The table lists the maximum shift of a host atom and outward shift of the neighbours of 10 point defects in crystals that contain phosphorus, as calculated with GFN1-xTB in tblite 0.8.0.

| crystal | crystal structure | defect | max. shift of a host atom (Å) | mean outward shift of neighbours (Å) |
|---|---|---|---|---|
| AlIn4P5 | R3m | P vacancy (site 3 of 5), cell of 29 atoms | 0.604 | −0.37 |
| AlGaInP3 | P3m1 | P-on-Ga antisite, cell of 24 atoms | 0.295 | −0.08 |
| B3PN2 | Cm | B-on-P antisite (site 2 of 2), cell of 36 atoms | 0.217 | −0.18 |
| AlGa4In3P8 | Pm | In vacancy (site 1 of 3), cell of 31 atoms | 0.211 | −0.13 |
| Ga4InAs2P3 | R3m | In-on-Ga antisite (site 2 of 4), cell of 30 atoms | 0.176 | 0.16 |
| In8As7P | I-42m | P-on-As antisite (site 2 of 3), cell of 32 atoms | 0.072 | −0.05 |
| Al6InAs2P5 | Imm2 | P-on-As antisite (next to 2 Al and 2 In), cell of 28 atoms | 0.069 | −0.05 |
| Al2AsP | R3m | P-on-As antisite, cell of 52 atoms | 0.055 | −0.05 |
| In4AsP3 | P3m1 | P-on-As antisite, cell of 32 atoms | 0.049 | −0.04 |
| GaIn2As2P | P3m1 | As-on-P antisite, cell of 24 atoms | 0.038 | 0.03 |

The outward shift of the neighbours is mostly smaller where the maximum shift of a host atom is larger. This tendency is not followed by the In-on-Ga antisite in Ga4InAs2P3 and the P-on-As antisite in Al2AsP. Although the In-on-Ga antisite in Ga4InAs2P3 has the larger maximum shift of a host atom (0.176 Å against 0.055 Å), its outward shift of the neighbours is larger (0.16 Å against −0.05 Å). When the 6 crystals that contain arsenic are taken separately, their mean outward shift of the neighbours is 0.00 Å, against −0.19 Å for all others. Among the crystals listed, the In-on-Ga antisite in Ga4InAs2P3 has the largest outward shift of the neighbours, at 0.16 Å, and the P vacancy in AlIn4P5 the smallest, at −0.37 Å.